Computed densities across crystals of space group I4/mmm

This brief covers 11 crystals of space group I4/mmm. Their densities were calculated with PBE, run in VASP. The mean atomic mass is fixed by the formula and does not depend on the calculations.

| crystal | mean atomic mass (u) | density (g/cm³) |
|---|---|---|
| Na2Al2O | 23 | 2.1 |
| Rb2Si2B | 48 | 2.9 |
| RbS3 | 45 | 3.3 |
| BeBr3 | 62 | 3.6 |
| AlSe3 | 66 | 4.2 |
| LaO2F2 | 42 | 5.2 |
| Sn4Se3S | 93 | 5.7 |
| GaIn3Sb2N2 | 86 | 7.0 |
| Nb2MoO2 | 63 | 7.5 |
| HfB2 | 67 | 9.1 |
| CaOs3 | 153 | 15.6 |

The density of CaOs3 is the highest in the table, at 15.6 g/cm³, and that of Na2Al2O the lowest, at 2.1 g/cm³. Where the density is higher, the mean atomic mass is mostly higher too.

For LaO2F2 and Rb2Si2B the order is different: LaO2F2 has the higher density (5.2 g/cm³ versus 2.9 g/cm³), while its mean atomic mass (42 u) is lower than that of Rb2Si2B (48 u). Although the atoms of Rb2Si2B are heavier, each occupies 27.0 Å³, against 13.4 Å³ in LaO2F2. Since density is mean atomic mass divided by volume per atom, that makes Rb2Si2B the less dense.